### Films with (11-20) faces that contain sulfur and their ionisation energy, electron affinity and band gap

We calculated the ionisation energy, electron affinity and band gap of 16 films with (11-20) faces that contain sulfur with PBE0@PBE. The runs were done in GPAW. The table shows the results. All structures had been relaxed with PBEsol first. That is a different method from the one used here.

| crystal | crystal structure | film | ionisation energy (eV) | electron affinity (eV) | band gap (eV) |
|---|---|---|---|---|---|
| Sr2SO(11-20) | R-3m | 5.9 Å | 5.059 | 1.7 | 3.35 |
| MgZnSeS(11-20) | P3m1 | 4.0 Å | 7.534 | 2.6 | 4.90 |
| MgZn2SeS2(11-20) | P3m1 | 3.9 Å | 7.266 | 2.6 | 4.62 |
| BaHfS3(11-20) | P3m1 | 6.7 Å | 6.411 | 2.7 | 3.71 |
| Mg2Zn2SeS3(11-20) | P3m1 | 9.8 Å | 7.036 | 2.7 | 4.30 |
| BeCdSeS(11-20) | R3m | 3.9 Å | 7.273 | 2.8 | 4.50 |
| ZnCdSeS(11-20) | P3m1 | 4.0 Å | 7.196 | 2.9 | 4.27 |
| Be2CdHgS4(11-20) | P3m1 | 3.7 Å | 7.114 | 3.0 | 4.13 |
| SnPbSeS(11-20) | R3m | 8.4 Å | 5.067 | 3.0 | 2.03 |
| MgCdS2(11-20) | P3m1 | 8.2 Å | 7.434 | 3.2 | 4.22 |
| Li2Ga2SeS3(11-20) | – | 8 Å, Se at the surface | 7.094 | 3.3 | 3.77 |
| Li2Ga2TeS3(11-20) | – | 8 Å, Te at the surface | 6.788 | 3.4 | 3.39 |
| LiGaS2(11-20) | P3m1 | 15.2 Å | 6.894 | 3.7 | 3.21 |
| Zn3Hg2SeS4(11-20) | – | 8 Å, Se at the surface | 6.787 | 3.7 | 3.08 |
| ZnHgSeS(11-20) | R3m | 6.1 Å | 6.675 | 3.7 | 2.94 |
| GaInS3(11-20) | R3c | 6.4 Å | 7.239 | 4.5 | 2.79 |

The band gap is largest for MgZnSeS(11-20) (4.90 eV) and smallest for SnPbSeS(11-20) (2.03 eV). Crystals with a larger band gap mostly have a higher ionisation energy. The tendency does not hold for BaHfS3(11-20) and GaInS3(11-20). The band gap of BaHfS3(11-20) is larger (3.71 eV, against 2.79 eV for GaInS3(11-20)). Its ionisation energy is lower (6.411 eV, against 7.239 eV). Compare also Sr2SO(11-20) with ZnHgSeS(11-20). Sr2SO(11-20) has the larger band gap of the two (3.35 eV and 2.94 eV). Even so, the ionisation energy of Sr2SO(11-20) is lower: 5.059 eV, against 6.675 eV for ZnHgSeS(11-20). The 4 crystals that contain magnesium have a mean band gap of 4.51 eV. The others have a mean of 3.43 eV. Sr2SO(11-20) and Li2Ga2TeS3(11-20) have nearly the same band gap, 3.35 eV and 3.39 eV. Their ionisation energy differs clearly: 5.059 eV against 6.788 eV.